# Crystals of four elements: computed effective electron mass and minimum direct gap

Calculations with PBEsol in VASP 6.6.1 were carried out for 12 crystals of four elements, and the resulting effective electron mass and minimum direct gap are collected in the table.

| crystal | structure | electron mass (mₑ) | minimum direct gap (eV) |
|---|---|---|---|
| Al3InSb3As | Cm | 0.078 | 0.32 |
| Mg2HgTe2Se | Imm2 | 0.109 | 0.94 |
| Y4ScInN6 | P-6m2 | 0.278 | 0.87 |
| ScPb2SbO6 | Fm-3m | 0.288 | 2.67 |
| ZnBe2CdO4 | Pm | 0.311 | 1.43 |
| ScAlIn2N4 | I-4 | 0.317 | 1.90 |
| Al4Ga2As3P3 | Pm | 0.332 | 1.28 |
| LaNbPb2O6 | Pmm2 | 0.395 | 1.99 |
| Mg2HfSnO6 | R3 | 0.397 | 3.45 |
| TiSiSn2O8 | I-4m2 | 0.432 | 2.14 |
| LiInTl2Cl6 | P4/mmm | 0.590 | 1.67 |
| Ca2WTeO8 | I-4 | 1.128 | 2.81 |

On the whole, effective electron mass increases along with minimum direct gap: where the minimum direct gap is larger, the effective electron mass is usually larger too. An exception is found for ScPb2SbO6 and LiInTl2Cl6: ScPb2SbO6 has the larger minimum direct gap of the two (2.67 eV against 1.67 eV), yet its effective electron mass is smaller (0.288 mₑ against 0.590 mₑ). Of all entries, Ca2WTeO8 has the largest effective electron mass, at 1.128 mₑ, while Al3InSb3As has the smallest effective electron mass, at 0.078 mₑ. Whether each of these crystals can be made is not settled by calculations like these, and some exist only on paper.